Computed work function, maximum atomic spin moment and mean nearest-neighbour distance for films with (100) faces

The table below lists the work function, maximum atomic spin moment and mean nearest-neighbour distance of 9 films with (100) faces. All values were calculated with LDA in SIESTA.

```
crystal          crystal structure                    film  work function (eV)  max. spin moment of an atom (μB)  mean nearest-neighbour distance (Å)
LiFeAs(100)                      –  8 Å, Li at the surface                 4.1                              1.97                                 2.39
FeNi(100)                     Pmmn                   5.0 Å                 4.1                              2.91                                 2.36
HfFe2Ni2W(100)                   –  8 Å, Fe at the surface                 4.1                              1.82                                 2.47
LiCdFe2As2(100)                  –  8 Å, Cd at the surface                 4.5                              2.06                                 2.43
LiFe2AgAs2(100)                  –  8 Å, Ag at the surface                 4.8                              2.11                                 2.41
Ni3PdPt(100)                     –  8 Å, Pd at the surface                 5.2                              0.80                                 2.44
Ni3AuPt(100)                     –  8 Å, Au at the surface                 5.3                              0.71                                 2.46
VO2(100)                    rutile                   4.5 Å                 5.4                              0.98                                 1.78
Ni3Pt2(100)                      –  8 Å, Pt at the surface                 5.5                              0.80                                 2.48
```

- Among these crystals, Ni3AuPt(100) had the smallest maximum atomic spin moment (0.71 μB) and FeNi(100) the largest (2.91 μB).
- Crystals with a larger work function generally had a smaller maximum atomic spin moment.
- A comparison of LiFe2AgAs2(100) and HfFe2Ni2W(100) gave a contrary result: LiFe2AgAs2(100) had a larger work function (4.8 eV, against 4.1 eV for HfFe2Ni2W(100)), but its maximum atomic spin moment was larger (2.11 μB, against 1.82 μB).